# Computed values for fluorine-doped crystals: substitution energy, distance to the site's neighbours, change in volume per atom and density of states near the Fermi level

For 8 fluorine-doped crystals, the substitution energy, distance to the site's neighbours, change in volume per atom and density of states near the Fermi level were calculated with r2SCAN+D3(BJ), using the unnamed code, and are collected in the table below.

```
crystal	crystal structure	defect	substitution energy (eV)	mean distance to neighbours (Å)	change in volume (%)	DOS within 0.4 eV of the Fermi level (states/eV per atom)
CdSn5O6	Pmm2	F-doped, cell of 24 atoms	-0.67	2.369	0.93	0.09
TaS2	R-3m	F-doped, cell of 24 atoms	-1.79	2.336	-0.41	0.45
CaCu2O3	Pmmn	F-doped, cell of 48 atoms	-0.81	1.995	-0.06	0.30
La2BiO2	I4/mmm	F-doped, cell of 25 atoms	-0.57	2.492	-1.03	0.17
Ba2IrO4	I4/mmm	F-doped, cell of 35 atoms	-1.57	2.260	0.81	0.40
BaSrTa2O6	P4/mmm	F-doped, cell of 40 atoms	1.78	2.133	0.60	0.26
SnO	P4/nmm	F-doped, cell of 32 atoms	0.10	2.369	-1.84	0.07
ReW3SeS7	P3m1	F-doped, cell of 36 atoms	0.06	2.281	-1.20	0.30
```

As a tendency, a higher density of states near the Fermi level goes with a lower substitution energy. A few crystals may depart from it. The trend does not hold for F-doped BaSrTa2O6 and F-doped CdSn5O6. Although F-doped BaSrTa2O6 has the higher density of states near the Fermi level, 0.26 states/eV per atom compared with 0.09 states/eV per atom, its substitution energy of 1.78 eV is higher than that of F-doped CdSn5O6, -0.67 eV.

The energies are for neutral defects, where atoms are exchanged with the pure elements.